Films with (11-20) faces: ionisation energy, minimum direct gap and electron affinity

The table lists the ionisation energy, minimum direct gap and electron affinity of 11 films with (11-20) faces. All values were calculated with HSEsol in VASP 6.6.1. All crystal structures came from an earlier relaxation with PBEsol.

| crystal | crystal structure | film | ionisation energy (eV) | minimum direct gap (eV) | electron affinity (eV) |
|---|---|---|---|---|---|
| LuCuS2(11-20) | P3m1 | 7.6 Å | 5.5 | 2.856 | 2.740 |
| Zn2TeSe(11-20) | P3m1 | 8.3 Å | 6.1 | 2.832 | 3.272 |
| Ga2AsP(11-20) | R3m | 3.9 Å | 5.9 | 2.619 | 3.511 |
| YAlN2(11-20) | P3m1 | 6.9 Å | 4.3 | 2.581 | 1.707 |
| Cd3TeSe2(11-20) | P3m1 | 6.6 Å | 6.1 | 2.252 | 3.822 |
| AlGaInAs3(11-20) | P3m1 | 8.2 Å | 5.6 | 1.944 | 3.888 |
| Ge(11-20) | P6_3/mmc | 10.0 Å, H-capped | 4.9 | 1.888 | 3.203 |
| Ga3SbAs2(11-20) | P3m1 | 8.2 Å | 5.3 | 1.729 | 3.866 |
| ScInS2(11-20) | – | 7 Å, S at the surface | 5.3 | 1.657 | 3.894 |
| Mg3P2(11-20) | P-3m1 | 6.2 Å | 5.0 | 1.290 | 3.745 |
| GeTe(11-20) | R3m | 10.4 Å | 5.0 | 0.940 | 4.199 |

In most pairs of crystals, the one with the larger minimum direct gap had the smaller electron affinity. AlGaInAs3(11-20) and Mg3P2(11-20) did not fit this. The minimum direct gap of AlGaInAs3(11-20) was larger (1.944 eV against 1.290 eV), but its electron affinity, 3.888 eV, was larger than the 3.745 eV of Mg3P2(11-20).